## Crystals that contain germanium: transverse speed of sound, volume per atom and bulk modulus

The table lists the transverse speed of sound, volume per atom and bulk modulus of 16 crystals that contain germanium, calculated with PET-MAD-S 1.6 in UPET.

| crystal | structure | transverse speed of sound (km/s) | volume per atom (Å³) | bulk modulus (GPa) |
|---|---|---|---|---|
| Ge3Sn5Pb2 | Cm | 1.8 | 32.756 | 44 |
| GeSn14C | F-43m | 1.8 | 31.604 | 44 |
| Ac4LiHgGe2 | R-3m | 0.9 | 30.355 | 44 |
| GeSn | P-3m1 | 2.0 | 29.465 | 47 |
| CaGa2GeTe | P6_3mc | 2.4 | 26.197 | 46 |
| Si4GeSn | Imm2 | 3.5 | 22.804 | 74 |
| GeSnS2 | P4/mmm | 2.5 | 22.450 | 56 |
| Ge3TeS2 | P-3m1 | 2.7 | 22.112 | 59 |
| Si3Ge2PbC2 | Cmm2 | 2.9 | 17.012 | 93 |
| ZrTiSi2Ge2 | F222 | 3.7 | 16.270 | 112 |
| Ti2Ta2Si3Ge | Pm | 3.0 | 15.723 | 147 |
| Si12GeC3 | R3 | 4.7 | 14.683 | 115 |
| Mo2SiGe3 | Amm2 | 4.3 | 14.565 | 166 |
| VRuGe | P-6m2 | 2.3 | 13.955 | 196 |
| GeO2 | P3_121 | 2.5 | 13.685 | 39 |
| Zn2GeSnN4 | Pc | 3.6 | 12.398 | 161 |

At 196 GPa, the bulk modulus of VRuGe is the highest in the set. GeO2 has the lowest, 39 GPa. In general, where the transverse speed of sound is higher, the bulk modulus is higher too. Si4GeSn and VRuGe go the other way. Si4GeSn has the higher transverse speed of sound, 3.5 km/s against 2.3 km/s, and still its bulk modulus is lower, 74 GPa against 196 GPa.